## Table of mean nearest-neighbour distance, surface energy and work function for films that contain copper

The table lists the mean nearest-neighbour distance, surface energy and work function of 7 films that contain copper, calculated with LDA in GPAW 26.7.0.

<table>
<tr><th>crystal</th><th>crystal structure</th><th>film</th><th>mean nearest-neighbour distance (Å)</th><th>surface energy (J/m²)</th><th>work function (eV)</th></tr>
<tr><td>CuW(010)</td><td>Cmme</td><td>8.2 Å</td><td>2.51</td><td>2.6</td><td>4.822</td></tr>
<tr><td>TiCu(110)</td><td>P4/mmm</td><td>9.3 Å</td><td>2.56</td><td>2.1</td><td>4.115</td></tr>
<tr><td>Al4CuPt(100)</td><td>I422</td><td>9.1 Å</td><td>2.47</td><td>1.6</td><td>4.299</td></tr>
<tr><td>CuBiSeO(100)</td><td>P4/nmm</td><td>5.8 Å</td><td>2.28</td><td>0.7</td><td>4.182</td></tr>
<tr><td>CuS2(001)</td><td>Pa-3</td><td>8.6 Å</td><td>2.14</td><td>0.4</td><td>5.375</td></tr>
<tr><td>CuSe2(001)</td><td>Pa-3</td><td>6.0 Å</td><td>2.40</td><td>0.4</td><td>5.426</td></tr>
<tr><td>CuAgF4(001)</td><td>P2_1/c</td><td>10.6 Å</td><td>1.87</td><td>0.3</td><td>6.837</td></tr>
</table>

Looking at the mean nearest-neighbour distance column, the largest value belongs to TiCu(110) (2.56 Å) and the smallest to CuAgF4(001) (1.87 Å). A larger mean nearest-neighbour distance mostly goes with a higher surface energy in this table. Compare TiCu(110) with CuW(010). The mean nearest-neighbour distance of TiCu(110) is larger (2.56 Å against 2.51 Å), while its surface energy is lower (2.1 J/m² against 2.6 J/m²).